**Lattice parameter a and formation energy calculated for crystals of space group P-62m that contain phosphorus**

Here we turn to 12 crystals of space group P-62m that contain phosphorus, whose lattice parameter a and formation energy were calculated with PET-OMat-S. All calculations were made in UPET, and the table below sets out the results.

```
crystal,a (Å),formation energy (eV/atom)
CrFePd2P2,6.320,-0.288
MnNiP,5.852,-0.575
Mn3Ru3AsP2,6.268,-0.382
MnFeP,5.916,-0.595
NiReP,5.758,-0.277
MgCuP,6.357,-0.430
Mn3Pd3AsP2,6.472,-0.336
ScGaP,6.972,-0.622
ZrRuP,6.469,-1.125
FeAgP,6.772,0.338
Ni6Sn2P,6.489,-0.286
V6As5P,5.683,-0.510
```

Between the lattice parameter a and the formation energy no clear relation can be seen in this table. Compare ZrRuP and Ni6Sn2P, whose lattice parameter a values, 6.469 Å and 6.489 Å, nearly coincide. The formation energy is -1.125 eV/atom for ZrRuP and -0.286 eV/atom for Ni6Sn2P, a clear difference.